This table collects calculated band gap, effective electron mass and effective hole mass for 8 crystals of space group P3m1. The calculations were carried out in GPAW with WC. All structures had first been relaxed with PBEsol, and these relaxed structures were then used for the calculations. The mean atomic mass is fixed by the formula, so it is not one of the calculated results.

```
crystal,mean atomic mass (u),band gap (eV),electron mass (mₑ),hole mass (mₑ)
MgZn2S3,41.87,2.2,0.18,0.43
MgZn2Se3,65.33,1.4,0.11,0.28
MgZn2Te3,89.64,1.3,0.10,0.23
Be2HgS3,52.47,1.1,0.22,0.52
ZnPb2Se3,119.45,0.6,0.43,0.53
ZnPbTeSe,119.79,0.4,0.35,0.34
Mg3HgTe2SeS,79.97,0.4,0.10,0.20
Cd2HgS3,86.93,0.3,0.04,0.13
```

Of the crystals in the table, ZnPb2Se3 has the largest effective electron mass (0.43 mₑ) and Cd2HgS3 has the smallest effective electron mass (0.04 mₑ). Broadly speaking, the effective electron mass and the effective hole mass rise together, though there are some exceptions. ZnPbTeSe and MgZn2S3 are a case where the tendency fails, since ZnPbTeSe has the larger effective electron mass (0.35 mₑ compared with 0.18 mₑ) but an effective hole mass that is smaller (0.34 mₑ compared with 0.43 mₑ). The 4 crystals that contain magnesium have a mean effective electron mass of 0.12 mₑ, whereas the others have a mean of 0.26 mₑ.